**Computed outward shift of the neighbours, maximum gap near the Fermi level and maximum shift of a host atom of cadmium vacancies**

In this experiment 7 cadmium vacancies were calculated with LDA in VASP, and their outward shift of the neighbours, maximum gap near the Fermi level and maximum shift of a host atom are set out below.

| crystal | crystal structure | defect | mean outward shift of neighbours (Å) | max. gap near the Fermi level (eV) | max. shift of a host atom (Å) |
|---|---|---|---|---|---|
| MgZnCdHgTe4 | I-4 | Cd vacancy, cell of 31 atoms | -0.316 | 0.764 | 0.317 |
| MgCdTe2 | P3m1 | Cd vacancy, cell of 35 atoms | -0.276 | 1.314 | 0.318 |
| Zn2Cd2SeS3 | Pmm2 | Cd vacancy (next to 2 S and 2 Se), cell of 31 atoms | -0.269 | 1.194 | 0.390 |
| ZnCd3S4 | P3m1 | Cd vacancy (site 2 of 3), −2.4% biaxial strain in the (0001) plane, cell of 31 atoms | -0.254 | 1.147 | 0.262 |
| CdSe | wurtzite | Cd vacancy, cell of 35 atoms | -0.247 | 0.609 | 0.290 |
| Cd2TeS | P3m1 | Cd vacancy (next to 3 S and 1 Te), cell of 35 atoms | -0.082 | 0.398 | 0.372 |
| Cd2SnO4 | spinel | Cd vacancy, cell of 27 atoms | 0.136 | 0.240 | 0.193 |

The outward shift of the neighbours and the maximum gap near the Fermi level broadly run against each other: crystals whose outward shift of the neighbours is larger mostly have a smaller maximum gap near the Fermi level. The Cd vacancy in Zn2Cd2SeS3 and the Cd vacancy in MgZnCdHgTe4 do not fit the pattern. With -0.269 Å, the Cd vacancy in Zn2Cd2SeS3 has a larger outward shift of the neighbours than the Cd vacancy in MgZnCdHgTe4 with -0.316 Å, yet the maximum gap near the Fermi level of the Cd vacancy in Zn2Cd2SeS3 (1.194 eV) is larger than that of the Cd vacancy in MgZnCdHgTe4 (0.764 eV). The 3 crystals that contain zinc have a mean maximum gap near the Fermi level of 1.035 eV, the remainder one of 0.640 eV. Of the crystals in the table, the Cd vacancy in MgCdTe2 has the largest maximum gap near the Fermi level, at 1.314 eV, and the Cd vacancy in Cd2SnO4 the smallest, at 0.240 eV.